Calculated substitution energy and change in volume per atom of potassium-doped crystals

The following values of the substitution energy and change in volume per atom refer to 7 potassium-doped crystals and were obtained from PET-OMAD-S calculations performed with UPET 0.3.1.

```
crystal	crystal structure	defect	substitution energy (eV)	change in volume (%)
SrPb3Se2S2	R-3m	K-doped, cell of 32 atoms	2.038	0.01
BaPtSi3	I4mm	K-doped, cell of 25 atoms	1.831	-0.81
NaLuS2	R-3m	K-doped, cell of 28 atoms	0.054	2.09
BaMoO3	cubic perovskite	K-doped, cell of 40 atoms	1.577	-0.88
BaSrSi4	P2/m	K-doped, cell of 24 atoms	1.234	0.08
BaFe2AsP	I4mm	K-doped, cell of 25 atoms	1.476	-0.12
CsRb3	Fm-3m	K-doped, cell of 32 atoms	0.038	-2.26
```

Comparing the substitution energy with the change in volume per atom across the table reveals no evident trend.

The defect energies are for neutral defects, with atoms exchanged with the pure elements.